**Calculated Fermi velocity, degree of spin polarisation near the Fermi level and maximum atomic spin moment of crystals that contain nickel**

I ran LDA calculations in SIESTA 5.4.2 for 8 crystals that contain nickel, and the table below gives the Fermi velocity, degree of spin polarisation near the Fermi level and maximum atomic spin moment that came out of them. For the structures, I took the ones previously relaxed with PBE. The mean atomic mass in the table is not a result of the calculations but follows directly from the formula.

<table>
<tr><th>crystal</th><th>structure</th><th>mean Fermi velocity (×10⁵ m/s)</th><th>mean atomic mass (u)</th><th>degree of spin polarisation (%)</th><th>max. spin moment of an atom (μB)</th></tr>
<tr><td>CoNi2Pd</td><td>Cmmm</td><td>2.3</td><td>70.7</td><td>78</td><td>1.81</td></tr>
<tr><td>Fe2CoNi</td><td>P4/mmm</td><td>2.3</td><td>57.3</td><td>75</td><td>2.69</td></tr>
<tr><td>Ni2PdPt</td><td>Pmmm</td><td>2.3</td><td>104.7</td><td>59</td><td>0.70</td></tr>
<tr><td>FeNi3</td><td>C2/m</td><td>2.5</td><td>58.0</td><td>73</td><td>2.71</td></tr>
<tr><td>FeCo2Ni</td><td>C2/m</td><td>2.6</td><td>58.1</td><td>69</td><td>2.60</td></tr>
<tr><td>FeNi</td><td>P4/nmm</td><td>3.0</td><td>57.3</td><td>38</td><td>2.47</td></tr>
<tr><td>CoNiPt2</td><td>Pmmm</td><td>3.0</td><td>126.9</td><td>53</td><td>1.89</td></tr>
<tr><td>Al2CoNi</td><td>P4/mmm</td><td>3.6</td><td>42.9</td><td>5</td><td>0.23</td></tr>
</table>

The Fermi velocity and the degree of spin polarisation near the Fermi level broadly run against each other here, so that a higher Fermi velocity usually comes with a lower degree of spin polarisation near the Fermi level. FeNi3 and Ni2PdPt go against the trend. With a Fermi velocity of 2.5 ×10⁵ m/s, FeNi3 lies above Ni2PdPt at 2.3 ×10⁵ m/s, while its degree of spin polarisation near the Fermi level is higher, at 73 % against 59 %.